Using SevenNet 0.13.0 and SevenNet-0, we determined the volume per atom and formation energy of 13 crystals that contain antimony. The table summarizes these results. The mean atomic mass was not a result of the calculations but followed from the chemical formula.

```
crystal	volume per atom (Å³)	formation energy (eV/atom)	mean atomic mass (u)
MnCoSb (half-Heusler)	17.78	0.29	78.5
SnSb (zinc blende)	39.07	0.01	120.2
HgSbTe2 (P-6m2)	37.92	-0.06	144.4
AlIn2Sb3 (Cm)	34.39	-0.13	103.7
Ga3In3Sb3As2P (Pm)	29.26	-0.18	91.6
Ga2In2SbAs3 (Cm)	28.26	-0.21	89.5
Mg2Sb (antifluorite)	27.16	-0.25	56.8
AlGa3Sb2As2 (Pmm2)	26.74	-0.25	78.7
AlGa2SbN2 (P3m1)	16.47	-0.36	52.7
La5Sb3 (P6_3/mcm)	33.05	-0.98	132.5
Ba2BiSbS6 (C2/m)	27.58	-0.98	79.8
Ba4Sb3 (I-43d)	42.38	-1.13	130.7
Rb2Al2Sb2O7 (P-3m1)	18.87	-2.19	44.6
```

Of the crystals listed, Ba4Sb3 had the largest volume per atom (42.38 Å³) and AlGa2SbN2 the smallest (16.47 Å³). The data showed a general tendency for the volume per atom to be larger where the mean atomic mass was higher. Against this tendency, the mean atomic mass of HgSbTe2 (144.4 u) exceeded that of Ba4Sb3 (130.7 u), while the volume per atom of HgSbTe2, at 37.92 Å³, was smaller than that of Ba4Sb3, at 42.38 Å³.